## Overview of surface energy and mean nearest-neighbour distance in films that contain tin

The table below lists the surface energy and mean nearest-neighbour distance of 17 films that contain tin, all calculated with PET-OMAD-S in UPET.

| crystal | crystal structure | film | surface energy (J/m²) | mean nearest-neighbour distance (Å) |
|---|---|---|---|---|
| Rh2Sn(100) | Pnma | 5.5 Å | 1.5 | 2.596 |
| Ti2ZnSn(110) | Pmmm | 7.1 Å | 1.3 | 2.749 |
| CdPt2Sn(11-20) | P-6m2 | 6.2 Å | 1.1 | 2.663 |
| SnO2(001) | Fd-3m | 6.7 Å | 0.9 | 2.069 |
| Al3Sn(100) | I4/mmm | 6.4 Å | 0.7 | 2.938 |
| ZnSnAsP(010) | Cc | 12.3 Å | 0.7 | 2.411 |
| PtSn2(111) | fluorite | 3.8 Å | 0.7 | 2.761 |
| LiAg2Sn(110) | Heusler | 4.6 Å | 0.7 | 2.745 |
| CuAuSnBi(11-20) | P3m1 | 4.4 Å | 0.6 | 2.579 |
| Si2Ge2SnC(100) | I-4m2 | 7.3 Å | 0.6 | 2.226 |
| Al2Sn(11-20) | P6_222 | 11.2 Å | 0.6 | 2.824 |
| Mg3Sn(111) | Cu3Au type | 12.8 Å | 0.6 | 3.116 |
| MgSnSeS(11-20) | R3m | 7.8 Å | 0.4 | 2.522 |
| Na4SnS4(001) | P-42_1c | 3.5 Å | 0.3 | 2.572 |
| Tl2SnPbTe4(100) | C2/m | 14.8 Å | 0.3 | 3.070 |
| SnF2(001) | P4_12_12 | 10.3 Å | 0.2 | 2.094 |
| SnPb4Te2S3(010) | I4mm | 6.2 Å | 0.1 | 2.764 |

In this table, surface energy and mean nearest-neighbour distance do not appear to be related in any clear way.